The table below lists the elastic constant C44, maximum zone-centre phonon frequency without LO shift, Young's modulus and elastic constant C11 of 7 crystals of space group P4/mmm, which I calculated with PET-MAD-S 1.6 in UPET.

```
crystal,C44 (GPa),"max. phonon at Γ, no LO shift (cm⁻¹)",Young's modulus (GPa),C11 (GPa)
HfNbC2,139,614.9,431.71,489
TiNbAl5W,81,335.3,135.32,153
TiMo3,68,266.9,198.15,297
Lu6ZnInC2,64,524.8,166.46,196
NaCuI2,13,193.9,39.40,54
SnPbTeS,11,100.5,58.84,80
Cs2LiGaI6,6,209.2,21.29,31
```

HfNbC2 has the highest maximum zone-centre phonon frequency without LO shift in the table, at 614.9 cm⁻¹, while the lowest maximum zone-centre phonon frequency without LO shift, 100.5 cm⁻¹, belongs to SnPbTeS. Crystals with a higher elastic constant C44 tend to have a higher maximum zone-centre phonon frequency without LO shift as well, although the trend is not without exceptions. The tendency does not hold for TiNbAl5W and Lu6ZnInC2. The elastic constant C44 of TiNbAl5W is higher (81 GPa, against 64 GPa for Lu6ZnInC2). Its maximum zone-centre phonon frequency without LO shift is lower (335.3 cm⁻¹, against 524.8 cm⁻¹).